Results for films with (111) faces: maximum atomic spin moment and work function

Calculations with r2SCAN in the unnamed plane-wave code were carried out for 11 films with (111) faces, and the resulting maximum atomic spin moment and work function are collected below.

\begin{tabular}{lrrrr}
\hline
crystal & crystal structure & film & max. spin moment of an atom (μB) & work function (eV) \\
\hline
Ti2Al3(111) & – & 12 Å, Ti at the surface & 0.81 & 4.39 \\
VPt3(111) & Cu3Au type & 13.6 Å & 1.84 & 5.18 \\
Co(111) & fcc & 12.2 Å & 1.97 & 5.08 \\
Zn2Co3Pt15(111) & – & 11 Å, Zn at the surface & 2.27 & 5.19 \\
CoPt3(111) & Cu3Au type & 8.8 Å & 2.31 & 5.28 \\
Ti2Co3Pt15(111) & – & 11 Å, Ti at the surface & 2.33 & 5.34 \\
Fe2Co3Pt15(111) & – & 11 Å, Fe at the surface & 3.55 & 5.36 \\
MnPt3(111) & Cu3Au type & 6.8 Å & 4.29 & 5.16 \\
GdZrPt6(111) & – & 9 Å, Zr at the surface & 6.99 & 5.15 \\
LaGdPt6(111) & – & 9 Å, La at the surface & 6.99 & 3.24 \\
GdPt3(111) & Cu3Au type & 7.1 Å & 7.05 & 4.37 \\
\hline
\end{tabular}

Of the crystals listed, GdPt3(111) has the largest maximum atomic spin moment, at 7.05 μB, and Ti2Al3(111) the smallest, at 0.81 μB. No clear relation between the maximum atomic spin moment and the work function is found in this table.